**Table of band gap, effective electron mass and effective hole mass for crystals of four elements**

Below you'll find 6 crystals of four elements with their band gap, effective electron mass and effective hole mass. These are calculated values. The method was AM05, run in Quantum ESPRESSO. The crystal structures had been relaxed beforehand with LDA, a different method from the one used here. The mean atomic mass was not calculated. It is read off from the formula of each crystal.

| crystal | structure | band gap (eV) | electron mass (mₑ) | mean atomic mass (u) | hole mass (mₑ) |
|---|---|---|---|---|---|
| Cs2NaBiF6 | Fm-3m | 5.0 | 1.281 | 61 | 5.4 |
| Li2TaSbO6 | R3 | 3.3 | 0.723 | 41 | 1.9 |
| MgZn4SeS4 | R3m | 1.8 | 0.176 | 49 | 0.4 |
| AlGa4As3P2 | R3m | 1.0 | 0.092 | 59 | 0.2 |
| KTlH4N2 | Pm | 0.8 | 0.488 | 34 | 0.6 |
| Hf3TiSi2C6 | P31m | 0.5 | 0.354 | 59 | 0.6 |

Cs2NaBiF6 comes out with the largest effective electron mass, 1.281 mₑ. At the other end is AlGa4As3P2, with 0.092 mₑ. Crystals with a larger effective hole mass mostly have a larger effective electron mass as well. It is a tendency, not a strict rule.